### Values of substitution energy and density of states near the Fermi level for niobium-doped crystals

The table lists 8 niobium-doped crystals together with their substitution energy and density of states near the Fermi level. All values were calculated with HSE06 in the unnamed code.

| crystal | crystal structure | defect | substitution energy (eV) | DOS within 0.4 eV of the Fermi level (states/eV per atom) |
|---|---|---|---|---|
| VIr | P4/mmm | Nb-doped, cell of 32 atoms | -0.209 | 0.71 |
| Ir | fcc | Nb-doped, cell of 36 atoms | -2.530 | 0.68 |
| GaMo2C | P6_3/mmc | Nb-doped, cell of 32 atoms | -1.104 | 0.44 |
| VIr3 | Cu3Au type | Nb-doped, cell of 32 atoms | -0.567 | 0.34 |
| Ti2AlN | P6_3/mmc | Nb-doped, cell of 32 atoms | 0.780 | 0.32 |
| Ti3In3Ir2 | P-62m | Nb-doped, cell of 24 atoms | 0.964 | 0.30 |
| Au5Sn | R32 | Nb-doped, cell of 24 atoms | 0.477 | 0.30 |
| YZrN2 | R-3m | Nb-doped, cell of 28 atoms | 1.667 | 0.18 |

Of all the crystals here, Nb-doped YZrN2 has the highest substitution energy, with 1.667 eV. The lowest substitution energy is found for Nb-doped Ir, with -2.530 eV. Most crystals with a higher substitution energy have a lower density of states near the Fermi level. This is a tendency, not a strict rule. The tendency does not hold everywhere. Take Nb-doped VIr and Nb-doped GaMo2C. The substitution energy of Nb-doped VIr is -0.209 eV and that of Nb-doped GaMo2C is -1.104 eV, so Nb-doped VIr has the higher substitution energy. Even so, the density of states near the Fermi level of Nb-doped VIr is higher than that of Nb-doped GaMo2C, 0.71 states/eV per atom compared with 0.44 states/eV per atom.

Two points apply to the defects. They are neutral, and their energies are for exchange of atoms with the pure elements.